Table of minimum direct gap, surface energy and mean nearest-neighbour distance for films with (111) faces

Listed here are 7 films with (111) faces, each with its minimum direct gap, surface energy and mean nearest-neighbour distance as calculated in VASP at the PBEsol level.

```
crystal        crystal structure    film  minimum direct gap (eV)  surface energy (J/m²)  mean nearest-neighbour distance (Å)
Rb2Se(111)          antifluorite   9.2 Å                    1.966                   0.15                                 3.44
Li2Te(111)          antifluorite  14.9 Å                    3.053                   0.27                                 2.76
Cs2SnCl6(111)              Fm-3m  17.9 Å                    2.717                   0.07                                 2.71
SrF2(111)               fluorite  10.0 Å                    6.533                   0.38                                 2.48
CaF2(111)               fluorite  12.5 Å                    7.031                   0.42                                 2.34
CeO2(111)               fluorite  12.5 Å                    1.983                   0.80                                 2.32
Li2O(111)           antifluorite  15.9 Å                    3.041                   0.60                                 1.98
```

Crystals with a larger mean nearest-neighbour distance mostly have a lower surface energy, although the trend is not strict. The tendency does not hold for Rb2Se(111) and Cs2SnCl6(111). Although the mean nearest-neighbour distance of Rb2Se(111) is larger (3.44 Å against 2.71 Å), its surface energy is higher than that of Cs2SnCl6(111) (0.15 J/m² against 0.07 J/m²).

CaF2(111) and CeO2(111) match closely in mean nearest-neighbour distance (2.34 Å versus 2.32 Å) but are well apart in surface energy, where CaF2(111) has 0.42 J/m² and CeO2(111) has 0.80 J/m². The mean nearest-neighbour distance ranges from 1.98 Å for Li2O(111) up to 3.44 Å for Rb2Se(111).